A look at density of states near the Fermi level, maximum zone-centre phonon frequency without LO shift and Fermi velocity in crystals of space group P6/mmm

The table below gathers 9 crystals of space group P6/mmm and gives their density of states near the Fermi level, maximum zone-centre phonon frequency without LO shift and Fermi velocity, all calculated with LDA in CP2K.

| crystal | DOS within 0.2 eV of the Fermi level (states/eV per atom) | max. phonon at Γ, no LO shift (cm⁻¹) | mean Fermi velocity (×10⁵ m/s) |
|---|---|---|---|
| VB2 | 0.383 | 953.6 | 5.141 |
| MoB2 | 0.466 | 856.6 | 6.783 |
| YB2 | 0.327 | 630.3 | 6.052 |
| YGa2 | 0.405 | 284.9 | 6.514 |
| LaGa2 | 0.524 | 251.2 | 4.931 |
| LaCu2 | 0.568 | 199.0 | 5.754 |
| LaGe2 | 0.617 | 190.9 | 6.021 |
| SnSb | 0.495 | 130.9 | 13.836 |
| LaHg2 | 0.658 | 123.1 | 5.838 |

There is a general trend linking the two properties. Crystals whose maximum zone-centre phonon frequency without LO shift is higher mostly have a density of states near the Fermi level that is lower. LaCu2 and SnSb go against the tendency: LaCu2 has the higher maximum zone-centre phonon frequency without LO shift of the two (199.0 cm⁻¹ against 130.9 cm⁻¹), while its density of states near the Fermi level is higher (0.568 states/eV per atom against 0.495 states/eV per atom).